The table below lists the entropy at 298 K, maximum zone-centre phonon frequency without LO shift and transverse speed of sound of 8 crystals that contain lanthanum. All values were calculated with PET-OMAD-S in UPET 0.3.1.

| crystal | structure | entropy at 298 K (J/(K·mol of atoms)) | max. phonon at Γ, no LO shift (cm⁻¹) | transverse speed of sound (km/s) |
|---|---|---|---|---|
| LaGe | Pnma | 42.9 | 159.0 | 1.99 |
| LaAuSb2 | P4/nmm | 49.4 | 148.9 | 1.77 |
| LaNbO4 | C2/c | 22.9 | 760.0 | 2.44 |
| LaTl3 | Cu3Au type | 56.0 | 107.9 | 1.30 |
| RbLaS2 | R-3m | 40.4 | 201.9 | 2.12 |
| LaSe | rock salt | 42.7 | 161.5 | 1.69 |
| LaRu2Si2 | I4/mmm | 28.8 | 380.8 | 2.92 |
| La2SO2 | P-3m1 | 29.1 | 327.7 | 2.68 |

In this table, the maximum zone-centre phonon frequency without LO shift and the entropy at 298 K rank the crystals in exactly opposite orders. Of all the entries, LaTl3 shows the highest entropy at 298 K (56.0 J/(K·mol of atoms)), while LaNbO4 shows the lowest entropy at 298 K (22.9 J/(K·mol of atoms)).